## Worked example on crystals that contain scandium: lattice thermal conductivity at 300 K and minimum optical phonon frequency

The values in the table were not taken from experiment but calculated with PET-OMAD-S in UPET: they gave the lattice thermal conductivity at 300 K and minimum optical phonon frequency of 10 crystals that contain scandium.

```
crystal        structure  lattice thermal conductivity at 300 K (W/(m K))  min. optical phonon at Γ (cm⁻¹)
ScB3N4             P-43m                                             12.0                            379.9
ScAlN2              P3m1                                             72.7                            199.4
ScNiSb      half-Heusler                                             13.1                            195.0
ScAlInN3            P3m1                                              9.1                            132.9
LaScO3             P-6m2                                             10.7                            127.8
ScAlIn2N4           P2/m                                              4.9                            122.4
YScAl2N4            R-3m                                              9.0                            107.4
Sc2AlIn2N5          R-3m                                              7.4                             90.8
Sc3GaInN5            R3m                                              7.1                             85.3
CsScSe2             R-3m                                              2.4                             63.7
```

- Of all entries, ScAlN2 had the highest lattice thermal conductivity at 300 K (72.7 W/(m K)) and CsScSe2 the lowest lattice thermal conductivity at 300 K (2.4 W/(m K)).
- Crystals with a higher lattice thermal conductivity at 300 K mostly had a higher minimum optical phonon frequency as well, though the tendency was not strict.
- Comparing Sc2AlIn2N5 with ScAlIn2N4 gave a counterexample. The lattice thermal conductivity at 300 K of Sc2AlIn2N5, 7.4 W/(m K), was higher than that of ScAlIn2N4, 4.9 W/(m K), whereas its minimum optical phonon frequency, 90.8 cm⁻¹, was lower than the 122.4 cm⁻¹ found for ScAlIn2N4.